This table lists 16 niobium-doped crystals with their change in volume per atom, distance to the site's neighbours and density of states near the Fermi level. All values were calculated with r2SCAN in VASP 6.6.1.

```
crystal,crystal structure,defect,change in volume (%),mean distance to neighbours (Å),DOS within 0.4 eV of the Fermi level (states/eV per atom)
Au,fcc,"Nb-doped, cell of 27 atoms",0.222,2.8886,0.5
Ta15W,Pm-3m,"Nb-doped, cell of 32 atoms",-0.019,2.8846,1.2
TaRu,R-3m,"Nb-doped, cell of 32 atoms",0.024,2.8722,0.9
ZrAl3,Cu3Au type,"Nb-doped, cell of 32 atoms",-1.051,2.8530,0.4
ScNi2,cubic Laves,"Nb-doped, cell of 24 atoms",-0.697,2.8409,0.8
TiAl3,I4/mmm,"Nb-doped, cell of 36 atoms",0.082,2.8236,0.4
ZrHfSn,P-62m,"Nb-doped, cell of 27 atoms",-0.601,2.8177,0.5
HfPt3,P6_3/mmc,"Nb-doped, cell of 32 atoms",-0.239,2.8159,0.2
Hf4C3N,Pm-3m,"Nb-doped, cell of 32 atoms",-0.713,2.2731,0.2
Hf3TiN4,Pmmm,"Nb-doped, cell of 32 atoms",-0.377,2.2648,0.3
HfTaC2,R-3m,"Nb-doped, cell of 28 atoms",0.087,2.2592,0.3
ZrN,NiAs type,"Nb-doped, cell of 36 atoms",-0.727,2.2562,0.3
ZrAlWC,P-6m2,"Nb-doped, cell of 32 atoms",-1.021,2.1955,0.5
MoSiC2,P-4m2,"Nb-doped, cell of 32 atoms",0.402,2.0890,0.6
Hf2WMoO10,Cm,"Nb-doped, cell of 28 atoms",-0.358,2.0094,0.1
ReW2O9,Cmmm,"Nb-doped, cell of 24 atoms",1.488,1.9794,0.1
```

In this table, distance to the site's neighbours and change in volume per atom show no clear relation. With distance to the site's neighbours values of 2.0094 Å and 1.9794 Å, Nb-doped Hf2WMoO10 and Nb-doped ReW2O9 are almost alike in this respect. Their change in volume per atom, however, differs clearly, at −0.358 % and 1.488 %. The largest change in volume per atom in the table belongs to Nb-doped ReW2O9, at 1.488 %, and the smallest to Nb-doped ZrAl3, at −1.051 %. A mean change in volume per atom of −0.850 % is found for the 4 crystals that contain zirconium, and one of −0.008 % for all others.